The table below lists the density of states near the Fermi level and mean nearest-neighbour distance of 12 crystals of two elements, all calculated with PBE+D3(BJ) in VASP.

```json
[
  {"crystal": "AuO2", "structure": "I4_1/amd", "DOS within 0.2 eV of the Fermi level (states/eV per atom)": 0.400, "mean nearest-neighbour distance (Å)": 2.0209},
  {"crystal": "Nb4C3", "structure": "R-3m", "DOS within 0.2 eV of the Fermi level (states/eV per atom)": 0.388, "mean nearest-neighbour distance (Å)": 2.1810},
  {"crystal": "AsP2", "structure": "P2_1/m", "DOS within 0.2 eV of the Fermi level (states/eV per atom)": 0.312, "mean nearest-neighbour distance (Å)": 2.3306},
  {"crystal": "BiP2", "structure": "P2_1/m", "DOS within 0.2 eV of the Fermi level (states/eV per atom)": 0.307, "mean nearest-neighbour distance (Å)": 2.3701},
  {"crystal": "PdS2", "structure": "CdI2 type", "DOS within 0.2 eV of the Fermi level (states/eV per atom)": 0.321, "mean nearest-neighbour distance (Å)": 2.3969},
  {"crystal": "NbSe2", "structure": "R3m", "DOS within 0.2 eV of the Fermi level (states/eV per atom)": 0.868, "mean nearest-neighbour distance (Å)": 2.5933},
  {"crystal": "NaS2", "structure": "CdI2 type", "DOS within 0.2 eV of the Fermi level (states/eV per atom)": 0.804, "mean nearest-neighbour distance (Å)": 2.6365},
  {"crystal": "WGe2", "structure": "I4/mmm", "DOS within 0.2 eV of the Fermi level (states/eV per atom)": 0.280, "mean nearest-neighbour distance (Å)": 2.6821},
  {"crystal": "Ta2Se", "structure": "P4/nmm", "DOS within 0.2 eV of the Fermi level (states/eV per atom)": 0.557, "mean nearest-neighbour distance (Å)": 2.7154},
  {"crystal": "HfSe2", "structure": "fluorite", "DOS within 0.2 eV of the Fermi level (states/eV per atom)": 0.290, "mean nearest-neighbour distance (Å)": 2.8081},
  {"crystal": "InS", "structure": "NiAs type", "DOS within 0.2 eV of the Fermi level (states/eV per atom)": 0.338, "mean nearest-neighbour distance (Å)": 2.8188},
  {"crystal": "LaZn", "structure": "CsCl type", "DOS within 0.2 eV of the Fermi level (states/eV per atom)": 1.015, "mean nearest-neighbour distance (Å)": 3.2060}
]
```

No clear pattern connects mean nearest-neighbour distance with density of states near the Fermi level across the table. For density of states near the Fermi level, the extremes are LaZn (1.015 states/eV per atom), with the highest value, and WGe2 (0.280 states/eV per atom), with the lowest value.